## Crystals that contain cadmium: maximum zone-centre phonon frequency without LO shift and mean nearest-neighbour distance

We calculated the maximum zone-centre phonon frequency without LO shift and mean nearest-neighbour distance of 11 crystals that contain cadmium with rVV10, using the unnamed code, and list them in the table.

```
crystal      structure  max. phonon at Γ, no LO shift (cm⁻¹)  mean nearest-neighbour distance (Å)
CdSn3O4           P4mm                                 497.5                                 2.25
MgCdS2           P-6m2                                 344.4                                 2.45
CdZnS2           P-6m2                                 306.3                                 2.40
CdHgS2           P-6m2                                 268.5                                 2.51
CdGe2Cl6         P-3m1                                 254.0                                 2.71
CdCl2             R-3m                                 222.3                                 2.68
CdGe2Br6         P-3m1                                 203.7                                 2.85
CdI2              R-3m                                 141.4                                 3.04
Cd3SnTe2Se2         Pm                                 138.7                                 2.92
CdSnTeSe           R3m                                 124.5                                 3.00
CdAu         CsCl type                                 108.2                                 2.95
```

Crystals with a larger mean nearest-neighbour distance tend to have a lower maximum zone-centre phonon frequency without LO shift. One exception is CdI2, which has a larger mean nearest-neighbour distance than CdAu (3.04 Å against 2.95 Å) but a higher maximum zone-centre phonon frequency without LO shift (141.4 cm⁻¹ against 108.2 cm⁻¹). At 497.5 cm⁻¹, the maximum zone-centre phonon frequency without LO shift of CdSn3O4 is the highest in the table. At the other end stands CdAu, whose maximum zone-centre phonon frequency without LO shift of 108.2 cm⁻¹ is the lowest.